Computed density, volume per atom and formation energy for crystals that contain tellurium

We calculated the density, volume per atom and formation energy of 18 crystals that contain tellurium with PET-MAD-S 1.6, using UPET 0.3.1, and collect the results here.

| crystal | structure | density (g/cm³) | volume per atom (Å³) | formation energy (eV/atom) |
|---|---|---|---|---|
| Ge2SnTe3 | I4/mmm | 6.23 | 28.7 | -0.0826 |
| Sn2Te5 | C2/m | 5.69 | 36.5 | -0.0995 |
| GeBi2Te3Se | Imm2 | 6.77 | 33.4 | -0.1089 |
| GeBi2Te2S2 | Imm2 | 6.31 | 30.5 | -0.1705 |
| Cu4TeSeS2 | P3m1 | 5.55 | 19.6 | -0.2069 |
| Hg8Te3Se3S2 | Pm | 7.69 | 30.9 | -0.2104 |
| HgPbTe2 | P4/mmm | 8.60 | 32.0 | -0.2550 |
| GaIn2Te3 | Immm | 6.58 | 28.7 | -0.3441 |
| Zn4Hg4Te4SeS3 | Pm | 6.61 | 27.5 | -0.4305 |
| KNaHgTe2 | P-4m2 | 4.62 | 37.2 | -0.5863 |
| Cd5Te4S | Imm2 | 5.55 | 33.0 | -0.6128 |
| Zn4CdTe4S | Imm2 | 5.48 | 27.8 | -0.6490 |
| Zn4Te3Se | P-4m2 | 5.56 | 27.0 | -0.6496 |
| Zn3Te2S | C222 | 5.29 | 25.3 | -0.6898 |
| TiSn3TeS7 | R3m | 4.33 | 24.1 | -0.6956 |
| Al2Cu2TeS3 | C2 | 4.14 | 20.3 | -0.8125 |
| Mg2Cd2Te3Se | R3m | 4.67 | 32.7 | -0.8838 |
| Mg4TeSe3 | P3m1 | 3.41 | 28.1 | -1.3599 |

- There is a tendency for the density and the formation energy to rise together, so a higher density usually comes with a higher formation energy.
- The trend does not hold for HgPbTe2 and Ge2SnTe3. With 8.60 g/cm³ against 6.23 g/cm³, HgPbTe2 has the higher density, and still its formation energy, at -0.2550 eV/atom, is lower than that of Ge2SnTe3, at -0.0826 eV/atom.
- Hg8Te3Se3S2 and Sn2Te5 also go against the tendency. The density of Hg8Te3Se3S2 is higher (7.69 g/cm³ against 5.69 g/cm³), but its formation energy (-0.2104 eV/atom) is lower than that of Sn2Te5 (-0.0995 eV/atom).
- The mean density is 6.88 g/cm³ for the 4 crystals that contain mercury and 5.40 g/cm³ for all others.
- In this table, HgPbTe2 has the highest density, at 8.60 g/cm³, and Mg4TeSe3 the lowest, at 3.41 g/cm³.